The maximum atomic spin moment and work function shown below were not measured but calculated, with PBE in VASP, for 8 films with (101) faces. The geometry of each crystal was taken from a previous relaxation, which used PBEsol as its method.

```
crystal           crystal structure                     film  max. spin moment of an atom (μB)  work function (eV)
Fe3Ni5Ru2(101)                    –  10 Å, Ru at the surface                             2.598                5.19
FeNi(101)                    P4/mmm                   10.1 Å                             2.749                4.94
SrCo2P2(101)                 I4/mmm                    3.5 Å                             0.682                4.52
KFe2As2(101)                 I4/mmm                    3.6 Å                             2.137                4.32
Ba3Mn6Sb2P4(101)                  –  11 Å, Sb at the surface                             2.965                4.25
CsFe2As2(101)                I4/mmm                    3.6 Å                             2.128                4.02
BaMn2P2(101)                      –   11 Å, P at the surface                             2.807                3.87
RbFe2As2(101)                I4/mmm                    7.2 Å                             2.202                3.72
```

The work function and the maximum atomic spin moment do not seem to follow each other in any clear way for the crystals listed. Of all the crystals listed, Ba3Mn6Sb2P4(101) has the largest maximum atomic spin moment (2.965 μB) and SrCo2P2(101) the smallest (0.682 μB).